Lattice parameter c, lattice parameter b, Poisson's ratio and Debye temperature of crystals of space group P1 that contain nitrogen

This table holds the calculated lattice parameter c, lattice parameter b, Poisson's ratio and Debye temperature of 12 crystals of space group P1 that contain nitrogen. The calculations were done in UPET at the PET-OMAD-S level.

| crystal | c (Å) | b (Å) | Poisson's ratio | elastic Debye temperature (K) |
|---|---|---|---|---|
| Y2Sc6AlInN10 | 7.25 | 6.41 | 0.223 | 710 |
| Sc3Al2InN6 | 7.58 | 6.89 | 0.225 | 725 |
| Mg3ZnSi4N8 | 6.41 | 5.27 | 0.255 | 814 |
| MgZn3Si4N8 | 6.30 | 5.25 | 0.257 | 761 |
| Mg4Si2GeSnN8 | 6.63 | 5.51 | 0.269 | 664 |
| TiTaNbCN2 | 5.74 | 5.22 | 0.274 | 572 |
| HfSi2Ge2SnN8 | 6.04 | 5.83 | 0.281 | 526 |
| ScAl6GaN8 | 6.33 | 5.98 | 0.282 | 762 |
| Ta3Nb3P2N4 | 6.80 | 5.81 | 0.282 | 506 |
| Zr2HfSi3N8 | 5.75 | 5.74 | 0.282 | 536 |
| ZrHf2Si3N8 | 5.77 | 5.74 | 0.295 | 482 |
| Cd4Si2GeSnN8 | 6.86 | 5.58 | 0.307 | 462 |

In most cases, the crystal with the higher Debye temperature has the lower Poisson's ratio. An exception: ScAl6GaN8 has a Debye temperature of 762 K and Mg4Si2GeSnN8 one of 664 K, so the Debye temperature of ScAl6GaN8 is higher. Even so, the Poisson's ratio of ScAl6GaN8 (0.282) is higher than that of Mg4Si2GeSnN8 (0.269). The Poisson's ratio is highest for Cd4Si2GeSnN8 (0.307) and lowest for Y2Sc6AlInN10 (0.223).